Crystals of space group P4/mmm and their calculated basal-plane phonon-limited resistivity at 300 K, electron–phonon coupling constant, Poisson's ratio and minimum optical phonon frequency

This table gathers calculated values of the basal-plane phonon-limited resistivity at 300 K, electron–phonon coupling constant, Poisson's ratio and minimum optical phonon frequency for 14 crystals of space group P4/mmm. All of them come from PBEsol calculations run in the unnamed code.

```
crystal   basal-plane phonon-limited resistivity at 300 K (μΩ cm)  electron–phonon coupling λ  Poisson's ratio  min. optical phonon at Γ (cm⁻¹)
Ti5Ir3                                                       38.2                        0.64            0.356                            75.65
MgZr2Ti                                                      35.9                        0.56            0.296                           111.10
Y3Zn2Pd                                                      35.1                        0.42            0.289                            72.93
HfNbC2                                                       21.5                        0.61            0.202                           192.77
NbGaCo2                                                      18.2                        0.56            0.316                           148.66
Ti4CN3                                                       16.8                        0.60            0.212                           202.49
HfTiCN                                                       14.7                        0.49            0.204                           226.76
Co2RuMo                                                      14.6                        0.28            0.265                           147.89
TaWGe4                                                       14.5                        0.23            0.190                           119.93
TaNbSi4                                                      10.0                        0.28            0.205                           156.92
NbAu3                                                         9.6                        0.38            0.380                            66.75
Pd4SiGe                                                       8.3                        0.29            0.371                           102.10
InNiCu2                                                       7.0                        0.25            0.346                           122.43
TaNb2Mo3                                                      4.3                        0.27            0.330                            77.02
```

Among all entries, HfTiCN shows the highest minimum optical phonon frequency and NbAu3 the lowest minimum optical phonon frequency, with values of 226.76 cm⁻¹ and 66.75 cm⁻¹ respectively. For most pairs of crystals in the table, the one whose minimum optical phonon frequency is higher has the lower Poisson's ratio.

A counterexample appears with Ti4CN3 and TaWGe4: with 202.49 cm⁻¹ against 119.93 cm⁻¹, Ti4CN3 has the higher minimum optical phonon frequency, and still its Poisson's ratio is higher, at 0.212 compared with 0.190. The comparison of InNiCu2 with Y3Zn2Pd gives another exception. Although the minimum optical phonon frequency of InNiCu2 is higher at 122.43 cm⁻¹, against 72.93 cm⁻¹ for Y3Zn2Pd, its Poisson's ratio of 0.346 is higher than the 0.289 found for Y3Zn2Pd.